Below are net spin moment per atom and work function of 8 films with (11-20) faces that contain nitrogen, all computed with PBEsol using VASP 6.6.1.

| crystal | crystal structure | film | net moment per atom (μB) | work function (eV) |
|---|---|---|---|---|
| Na2MnN2(11-20) | P-3m1 | 4.5 Å | 0.18 | 2.072 |
| Hf2CrCN2(11-20) | P3m1 | 4.8 Å | 0.22 | 3.625 |
| TiCrCN(11-20) | R3m | 8.9 Å | 0.10 | 3.864 |
| TiN(11-20) | WC type | 5.7 Å | 0.17 | 3.955 |
| NbVN2(11-20) | P-6m2 | 8.5 Å | 0.15 | 4.027 |
| MgMnMo2N4(11-20) | P-3m1 | 4.3 Å | 0.19 | 4.115 |
| Ta2VN3(11-20) | – | 9 Å, V at the surface | 0.25 | 4.140 |
| TaVN2(11-20) | P-6m2 | 8.5 Å | 0.15 | 4.182 |

No clear link between the net spin moment per atom and the work function appears here. Of all entries, TaVN2(11-20) has the largest work function, at 4.182 eV, and Na2MnN2(11-20) the smallest, at 2.072 eV.